The rows hold 13 crystals that contain yttrium. Their band gap on the k-point mesh and maximum atomic spin moment are calculated values, obtained with PBE+U in VASP. A gap below 0.1 eV counts as zero. The mean atomic masses need no calculation. The formulas fix them.

```
crystal     structure  gap on the k-point mesh (eV)  max. spin moment of an atom (μB)  mean atomic mass (u)
GdYMnSe4         P2_1                          0.70                               6.9                    88
EuYPt            Pnma                          0.00                               6.8                   145
Eu2YMg6Ni9     P6/mmm                          0.00                               6.7                    59
Ba2YMn3O8      P4/mmm                          0.00                               4.1                    47
LaY3Mn4O12      P-42m                          0.00                               4.0                    41
YMnWO6           C2/c                          1.57                               3.9                    47
Y3MnO6         Cmc2_1                          0.68                               3.8                    42
SrY2FeO5       P4/mbm                          2.63                               3.7                    45
LiYMn3O8         P3m1                          1.27                               3.1                    30
BaYCr3O7         Cmm2                          0.73                               3.0                    41
LiYCo6O8           R3                          1.23                               2.6                    36
NaYCr2O6       Pmn2_1                          0.72                               2.2                    31
K3YNi2O6         Pnnm                          1.60                               1.9                    35
```

Maximum atomic spin moment and mean atomic mass go together, as a rule. A larger maximum atomic spin moment mostly comes with a higher mean atomic mass. Compare LaY3Mn4O12 with SrY2FeO5. The maximum atomic spin moment is 4.0 μB for LaY3Mn4O12 and 3.7 μB for SrY2FeO5. The mean atomic mass is 41 u and 45 u. So LaY3Mn4O12 has the larger maximum atomic spin moment and yet the lower mean atomic mass. In maximum atomic spin moment, EuYPt and Eu2YMg6Ni9 are close, at 6.8 μB and 6.7 μB. In mean atomic mass they are far apart, at 145 u and 59 u. The 10 crystals that contain oxygen have a mean maximum atomic spin moment of 3.2 μB. The others average 6.8 μB. At the top for maximum atomic spin moment stands GdYMnSe4, with 6.9 μB. At the bottom stands K3YNi2O6, with 1.9 μB.